### Computed transverse speed of sound, shear modulus and mean nearest-neighbour distance for crystals that contain arsenic

The table below lists the transverse speed of sound, shear modulus and mean nearest-neighbour distance of 10 crystals that contain arsenic, all calculated with r2SCAN in GPAW.

```json
[
  {"crystal": "RuAs2 (Pnnm)", "transverse speed of sound (km/s)": 3.80, "shear modulus (GPa)": 118.55, "mean nearest-neighbour distance (Å)": 2.4559},
  {"crystal": "Al4Bi2SbAs (P-42m)", "transverse speed of sound (km/s)": 2.47, "shear modulus (GPa)": 31.58, "mean nearest-neighbour distance (Å)": 2.5963},
  {"crystal": "Al4SbAs3 (P-43m)", "transverse speed of sound (km/s)": 3.26, "shear modulus (GPa)": 41.08, "mean nearest-neighbour distance (Å)": 2.5004},
  {"crystal": "AlIn2As3 (P3m1)", "transverse speed of sound (km/s)": 2.58, "shear modulus (GPa)": 33.39, "mean nearest-neighbour distance (Å)": 2.5442},
  {"crystal": "Al3CuAs2Se2 (P-4m2)", "transverse speed of sound (km/s)": 2.95, "shear modulus (GPa)": 36.62, "mean nearest-neighbour distance (Å)": 2.4351},
  {"crystal": "Ga2AsP (P-4m2)", "transverse speed of sound (km/s)": 3.31, "shear modulus (GPa)": 51.38, "mean nearest-neighbour distance (Å)": 2.4027},
  {"crystal": "BAs (zinc blende)", "transverse speed of sound (km/s)": 5.14, "shear modulus (GPa)": 137.45, "mean nearest-neighbour distance (Å)": 2.0724},
  {"crystal": "KMnAs (P4/nmm)", "transverse speed of sound (km/s)": 2.35, "shear modulus (GPa)": 20.86, "mean nearest-neighbour distance (Å)": 2.8529},
  {"crystal": "Ga3InSb3As (P3m1)", "transverse speed of sound (km/s)": 2.35, "shear modulus (GPa)": 30.36, "mean nearest-neighbour distance (Å)": 2.6102},
  {"crystal": "Al2CuAsSe2 (I-4m2)", "transverse speed of sound (km/s)": 2.79, "shear modulus (GPa)": 34.24, "mean nearest-neighbour distance (Å)": 2.4279}
]
```

Of the crystals listed, KMnAs has the largest mean nearest-neighbour distance, 2.8529 Å, and BAs the smallest, 2.0724 Å. There is a general tendency in the table for the mean nearest-neighbour distance to be smaller when the shear modulus is higher. RuAs2 and Al2CuAsSe2 show that the rule can fail. The shear modulus is higher for RuAs2 (118.55 GPa) than for Al2CuAsSe2 (34.24 GPa), whereas the mean nearest-neighbour distance is larger for RuAs2 (2.4559 Å) than for Al2CuAsSe2 (2.4279 Å).